# Young's modulus, effective hole mass and effective electron mass of crystals that contain cadmium

Computed with LDA (VASP): Young's modulus, effective hole mass and effective electron mass for 8 crystals that contain cadmium.

```
crystal              Young's modulus (GPa)  hole mass (mₑ)  electron mass (mₑ)
Mg2CdHg2Te5 (I-4m2)                  37.31           0.149                0.06
Cd2TeSe (P-4m2)                      41.79           0.106                0.04
Zn3CdSe3S (R3m)                      70.68           0.240                0.10
ZnCdHgS3 (Imm2)                      58.90           0.186                0.08
MgZn2CdO4 (P3m1)                     90.34           0.641                0.17
Mg2ZnCdO4 (P3m1)                     94.13           1.083                0.24
MgZn2CdO4 (P-4m2)                    89.83           0.520                0.17
ZnCd3Te2Se2 (Cmm2)                   48.34           0.129                0.05
```

At 94.13 GPa, the Young's modulus of Mg2ZnCdO4 is the highest here. The Young's modulus of Mg2CdHg2Te5, 37.31 GPa, is the lowest. Crystals with a higher Young's modulus mostly have a larger effective hole mass too. Compare Cd2TeSe and Mg2CdHg2Te5: the Young's modulus of Cd2TeSe is higher (41.79 GPa against 37.31 GPa), while its effective hole mass is smaller (0.106 mₑ against 0.149 mₑ). Split the table: the 3 crystals that contain oxygen average 91.43 GPa in Young's modulus, the others 51.40 GPa.

Calculations like these don't show whether all of these crystals can be made, and some exist only on paper.